### Computed maximum zone-centre phonon frequency without LO shift and minimum optical phonon frequency of selected crystals that contain oxygen

The maximum zone-centre phonon frequency without LO shift and minimum optical phonon frequency given here for 10 crystals that contain oxygen are calculated values (MACE-MPA-0+D3(BJ), MACE). The mean atomic mass in the table is determined by the composition alone and is not an output of the calculations.

| crystal | structure | max. phonon at Γ, no LO shift (cm⁻¹) | min. optical phonon at Γ (cm⁻¹) | mean atomic mass (u) |
|---|---|---|---|---|
| Ti2SnPb3O9 | Cmmm | 791 | −153 | 65.34 |
| Lu2MgO4 | I4/mmm | 921 | −124 | 62.61 |
| Sr2CaHf2O7 | I4mm | 767 | −113 | 57.02 |
| Sr2BiAsO6 | I4/m | 701 | −79 | 55.51 |
| BaSr2Zr3O9 | P-3m1 | 800 | −144 | 48.68 |
| Y2ZrZnO6 | P2_1/c | 686 | 57 | 43.04 |
| AsPO4 | Pnma | 1124 | −29 | 28.32 |
| TiCO4 | P6_3mc | 1051 | −126 | 20.65 |
| SiO2 | P4_12_12 | 1145 | 61 | 20.03 |
| LiH3CO3 | Pna2_1 | 3414 | 44 | 8.75 |

With some exceptions, the crystals with a higher maximum zone-centre phonon frequency without LO shift are those with a lower mean atomic mass. One deviation concerns Lu2MgO4 and Y2ZrZnO6: with 921 cm⁻¹ against 686 cm⁻¹, Lu2MgO4 has the higher maximum zone-centre phonon frequency without LO shift, yet its mean atomic mass, 62.61 u, is higher than the 43.04 u of Y2ZrZnO6. The same deviation occurs for Ti2SnPb3O9 relative to Sr2BiAsO6. The higher maximum zone-centre phonon frequency without LO shift belongs to Ti2SnPb3O9 (791 cm⁻¹ vs. 701 cm⁻¹), but its mean atomic mass is higher (65.34 u vs. 55.51 u). Of the crystals in the table, LiH3CO3 has the highest maximum zone-centre phonon frequency without LO shift (3414 cm⁻¹) and Y2ZrZnO6 the lowest maximum zone-centre phonon frequency without LO shift (686 cm⁻¹).

In this table, a negative frequency represents an imaginary frequency, which shows that the structure is not stable in this configuration.